### Results for point defects in crystals that contain tin: maximum gap near the Fermi level and distance to the site's neighbours

The table below gives the maximum gap near the Fermi level and distance to the site's neighbours of 12 point defects in crystals that contain tin. All values were calculated with rev-vdW-DF2 in VASP.

| crystal | crystal structure | defect | max. gap near the Fermi level (eV) | mean distance to neighbours (Å) |
|---|---|---|---|---|
| SnPbO2 | Imma | 12.5% Al | 0.856 | 1.8382 |
| MgSnO3 | R3m | Al-doped, +2% biaxial strain in the (0001) plane, cell of 35 atoms | 0.443 | 2.0444 |
| SnS | Pnma | 12.5% Ga | 0.357 | 2.4491 |
| PtSn2S6 | C2/m | P-doped, cell of 27 atoms | 0.498 | 2.5189 |
| SiSn2S4 | P2_1/c | Sb-doped, cell of 28 atoms | 1.085 | 2.6994 |
| Ge3SnSe3S | Pm | 8.33% Sb | 0.532 | 2.7613 |
| Ge2SnTe2Se | P3m1 | As-doped, cell of 24 atoms | 0.266 | 2.8108 |
| Ge2Sn2Se3S | Pm | 16.7% As | 0.226 | 2.8436 |
| Sn2SeS3 | P3m1 | Br-doped, cell of 24 atoms | 0.406 | 2.8882 |
| GeSnSeS | Pmn2_1 | 12.5% Sb | 0.512 | 2.9393 |
| SnBiSbTe4 | R3m | Zr-doped, cell of 28 atoms | 0.557 | 2.9563 |
| SnCl2 | Pnma | Sb-doped, cell of 24 atoms | 1.603 | 3.1183 |

We see no clear connection between the maximum gap near the Fermi level and the distance to the site's neighbours of these crystals.